Table of densities of states near the Fermi level for 19 crystals of 5 elements. The calculations were done in VASP 6.6.1 with r2SCAN. All geometries had been relaxed with PBEsol before this step. For the mean atomic mass, the formula is all we need, so it isn't a result of the calculations.

```
crystal        structure  DOS within 0.2 eV of the Fermi level (states/eV per atom)  mean atomic mass (u)
TiTaCo2Rh2Ru2       Pmmm                                                      0.937                  94.3
HfTiNbRuN4          P2/m                                                      0.701                  59.5
TiNbVMoSi4          Pmm2                                                      0.479                  50.0
SrZrRuPbO6          Pmmm                                                      0.461                  58.3
HfTiNbWN4           P2/m                                                      0.409                  69.9
Hf2Ti3SiCN3         Imm2                                                      0.396                  58.3
HfTiTaNbN4          P2/m                                                      0.369                  69.5
BaZrNbPbO6          Pmmm                                                      0.311                  62.5
CoNi2PtSi2Ge2         Pm                                                      0.272                  71.6
KLaNbRuO6          F-43m                                                      0.269                  46.8
SrCaHfTaO6           I-4                                                      0.242                  58.3
CsLaTiNbO6         F-43m                                                      0.224                  50.9
RbLaTiNbO6         F-43m                                                      0.215                  46.1
KLaTiNbO6          F-43m                                                      0.210                  41.5
BaSrZrNbO6         F-43m                                                      0.209                  50.5
NaLaTiNbO6         F-43m                                                      0.207                  39.9
RbAu3IBrCl2       P4/mmm                                                      0.205                 119.3
CaTiPbBiO6         F-43m                                                      0.190                  60.0
Rb2CdSnIBr5         Pmmm                                                      0.020                  92.8
```

The density of states near the Fermi level of TiTaCo2Rh2Ru2 is highest in the table at 0.937 states/eV per atom, while that of Rb2CdSnIBr5 is lowest at 0.020 states/eV per atom. Knowing the mean atomic mass here doesn't tell you much about the density of states near the Fermi level. The 4 crystals that contain ruthenium have a mean density of states near the Fermi level of 0.592 states/eV per atom. For the others the mean is 0.264 states/eV per atom. Swapping one element for the next one down its group raises the density of states near the Fermi level each time: NaLaTiNbO6 0.207 states/eV per atom, KLaTiNbO6 0.210 states/eV per atom, RbLaTiNbO6 0.215 states/eV per atom, CsLaTiNbO6 0.224 states/eV per atom. HfTiNbRuN4 and CaTiPbBiO6 sit side by side in mean atomic mass, at 59.5 u and 60.0 u, but come apart in density of states near the Fermi level, at 0.701 states/eV per atom and 0.190 states/eV per atom.